The table below lists the Poisson's ratio, longitudinal speed of sound and shear modulus of 6 elemental crystals. All values were calculated with r2SCAN+D4 in VASP 6.6.1.

```
crystal  structure  Poisson's ratio  longitudinal speed of sound (km/s)  shear modulus (GPa)
Sb             bcc            0.325                                3.68                27.01
Mg             fcc            0.320                                5.83                16.16
Ca             fcc            0.286                                4.56                 9.70
Al             fcc            0.284                                7.51                48.49
As           Pm-3m            0.276                                4.83                46.05
Ba             bcc            0.210                                2.19                 6.23
```

There is a tendency here: a higher shear modulus usually goes along with a higher longitudinal speed of sound. The trend is not followed by Sb and Mg. The shear modulus of Sb is higher (27.01 GPa, against 16.16 GPa for Mg), while the longitudinal speed of sound of Sb, at 3.68 km/s, is lower than the 5.83 km/s of Mg. Of all the crystals in the table, Al has the highest longitudinal speed of sound, 7.51 km/s, and Ba has the lowest, 2.19 km/s.